**A table of change in volume per atom and distance to the site's neighbours for point defects in crystals that contain titanium**

Using the unnamed code with r2SCAN+D3(BJ), the change in volume per atom and distance to the site's neighbours were calculated for 10 point defects in crystals that contain titanium, and the table below gives the values.

<table>
<tr><th>crystal</th><th>crystal structure</th><th>defect</th><th>change in volume (%)</th><th>mean distance to neighbours (Å)</th></tr>
<tr><td>Ti2In5</td><td>P4/mbm</td><td>12.5% Zr</td><td>1.4</td><td>3.04</td></tr>
<tr><td>Ti4AlN3</td><td>P6_3/mmc</td><td>4.17% C</td><td>0.1</td><td>2.12</td></tr>
<tr><td>HfTiN2</td><td>C2</td><td>16.7% Bi</td><td>3.6</td><td>2.35</td></tr>
<tr><td>Ti</td><td>Cmmm</td><td>4.17% Hf, +3% biaxial strain in the (10-10) plane</td><td>0.7</td><td>3.03</td></tr>
<tr><td>TiSn2Se6</td><td>P-3m1</td><td>25% In</td><td>-1.0</td><td>2.72</td></tr>
<tr><td>TiSe5</td><td>Cmcm</td><td>3.33% Bi</td><td>0.8</td><td>2.85</td></tr>
<tr><td>Ba2ZrTiO6</td><td>Fm-3m</td><td>F-doped, cell of 40 atoms</td><td>0.6</td><td>2.16</td></tr>
<tr><td>CaTiO3</td><td>Pnma</td><td>Bi-doped, cell of 40 atoms</td><td>3.9</td><td>2.16</td></tr>
<tr><td>TiTaMo2S8</td><td>Pmm2</td><td>P-doped, cell of 48 atoms</td><td>0.8</td><td>2.32</td></tr>
<tr><td>Ti2GaC</td><td>P6_3/mmc</td><td>12.5% Si</td><td>3.4</td><td>2.30</td></tr>
</table>

Here, change in volume per atom and distance to the site's neighbours vary without any clear connection between them.